Below are EAM values of bulk modulus, elastic constant C11 and density for 8 crystals that contain tungsten, all calculated with LAMMPS.

```
crystal           bulk modulus (GPa)  C11 (GPa)  density (g/cm³)
WMo2 (I4/mmm)                 299.80      490.9            13.16
TaW7 (P-4m2)                  258.78      484.8            18.12
Ta4WMo5 (P4/mmm)              233.48      346.5            13.93
TiCuW (P4/nmm)                145.94      225.0            10.64
TaW2Mo2 (I4/mmm)              268.73      423.5            15.22
TaW2Mo (P4mm)                 260.59      407.6            16.45
AgW4 (I4/mmm)                 258.48      442.4            17.09
TaFe8W3 (P3m1)                246.19      390.0            12.69
```

In most cases, the higher the elastic constant C11, the higher the bulk modulus. The trend does not hold for TaW7 and TaW2Mo2, among others: TaW7 has the higher elastic constant C11 of the two (484.8 GPa against 423.5 GPa) but a lower bulk modulus (258.78 GPa against 268.73 GPa). The comparison of AgW4 with TaW2Mo also runs against the tendency. AgW4 has a higher elastic constant C11, 442.4 GPa compared with 407.6 GPa, while its bulk modulus, 258.48 GPa, is lower than that of TaW2Mo, 260.59 GPa. Values of elastic constant C11 range from 225.0 GPa for TiCuW to 490.9 GPa for WMo2.